# Computed density of states near the Fermi level, work function and surface energy for a set of films that contain gold

The 11 films that contain gold considered here were each calculated with PBEsol, using Quantum ESPRESSO 7.5, and their density of states near the Fermi level, work function and surface energy are collected in the table.

```
crystal          crystal structure    film  DOS within 0.2 eV of the Fermi level (states/eV per atom)  work function (eV)  surface energy (J/m²)
Zr5HfAgAu2(100)               Fmm2   4.6 Å                                                       1.47                 3.9                   1.81
Mg2CdAu(110)               Heusler   4.7 Å                                                       0.39                 4.0                   0.77
Hf2Au(001)                  I4/mmm  11.5 Å                                                       1.39                 4.1                   2.90
ZnAu(10-10)              NiAs type   6.8 Å                                                       0.29                 4.2                   0.75
AuSn(10-10)              NiAs type  15.0 Å                                                       0.42                 4.3                   0.70
Ti3Au(111)              Cu3Au type  13.9 Å                                                       1.61                 4.4                   2.02
CuAuSn2(010)                  Pnnm  14.6 Å                                                       0.40                 4.4                   0.78
CuAu3Sn4(100)                 C2/m   5.4 Å                                                       0.48                 4.6                   1.01
AgAuPdSn(100)               Pmn2_1   9.4 Å                                                       0.42                 4.7                   0.92
MnAu2(110)                  I4/mmm   9.4 Å                                                       0.50                 4.8                   1.24
CuAu(110)                   P4/mmm  12.0 Å                                                       0.32                 4.9                   1.45
```

Among the crystals in the table, Ti3Au(111) has the highest density of states near the Fermi level, at 1.61 states/eV per atom, and ZnAu(10-10) has the lowest density of states near the Fermi level, at 0.29 states/eV per atom. A positive relation between density of states near the Fermi level and surface energy is apparent. Crystals whose density of states near the Fermi level is higher generally have a higher surface energy, though not in every case. An exception is AuSn(10-10). Its density of states near the Fermi level (0.42 states/eV per atom) is higher than that of CuAu(110) (0.32 states/eV per atom), yet its surface energy, 0.70 J/m², is lower than the 1.45 J/m² of CuAu(110).